**Films that contain magnesium and their ionisation energy and minimum direct gap**

The ionisation energy and minimum direct gap of 7 films that contain magnesium were computed with PBE+D3(BJ) in SIESTA. The table collects the results. The crystal structures had been relaxed beforehand with PBE.

\begin{tabular}{lrrrr}
\hline
crystal & crystal structure & film & ionisation energy (eV) & minimum direct gap (eV) \\
\hline
SrMg2N2(11-20) & P-3m1 & 7.3 Å & 2.75 & 0.65 \\
Mg3ZnO4(11-20) & R-3m & 7.6 Å & 4.31 & 1.32 \\
MgHgTeSe(11-20) & R3m & 9.0 Å & 5.41 & 1.64 \\
MgAlInO4(11-20) & R3m & 6.6 Å & 5.74 & 1.85 \\
MgZnSe2(10-10) & P6\_3mc & 7.2 Å & 5.96 & 2.04 \\
MgZnO2(100) & Pmn2\_1 & 6.6 Å & 5.66 & 2.35 \\
Mg2ZnTe2S(11-20) & P3m1 & 4.3 Å & 5.73 & 2.74 \\
\hline
\end{tabular}

- The minimum direct gap ranges from 0.65 eV for SrMg2N2(11-20) to 2.74 eV for Mg2ZnTe2S(11-20).
- The ionisation energy tends to be higher in crystals whose minimum direct gap is larger.
- MgZnO2(100) and MgAlInO4(11-20) go against this tendency. The minimum direct gap of MgZnO2(100) is larger (2.35 eV against 1.85 eV), yet its ionisation energy is lower (5.66 eV against 5.74 eV).
- The mean minimum direct gap is 2.11 eV over the 4 crystals that contain zinc and 1.38 eV over the remaining ones.